# Minimum direct gap, birefringence and minimum optical phonon frequency of crystals of space group I-42d

For 10 crystals of space group I-42d, minimum direct gap, birefringence and minimum optical phonon frequency were calculated with PBEsol, using VASP. The results are tabulated below.

| crystal | minimum direct gap (eV) | birefringence, extraordinary less ordinary index | min. optical phonon at Γ (cm⁻¹) |
|---|---|---|---|
| LiInSe2 | 1.6 | 0.0815 | 58 |
| MgCN2 | 4.3 | 0.3391 | 78 |
| SnO2 | 2.3 | 0.0009 | 110 |
| SiO2 | 5.8 | 0.0034 | 124 |
| GeO2 | 4.0 | 0.0120 | 140 |
| MgHfN2 | 2.5 | 0.1013 | 157 |
| YGaN2 | 2.5 | −0.2201 | 165 |
| Ge2SiN4 | 2.7 | −0.0073 | 168 |
| Al2CO | 2.2 | −0.0411 | 265 |
| CO2 | 8.0 | −0.0084 | 342 |

The table shows birefringence falling as minimum optical phonon frequency rises. Crystals with a higher minimum optical phonon frequency mostly have a lower birefringence. Compare MgHfN2 and SnO2: minimum optical phonon frequency is 157 cm⁻¹ and 110 cm⁻¹, birefringence is 0.1013 and 0.0009. So MgHfN2 has the higher minimum optical phonon frequency but the higher birefringence. Birefringence ranges from -0.2201 for YGaN2 to 0.3391 for MgCN2.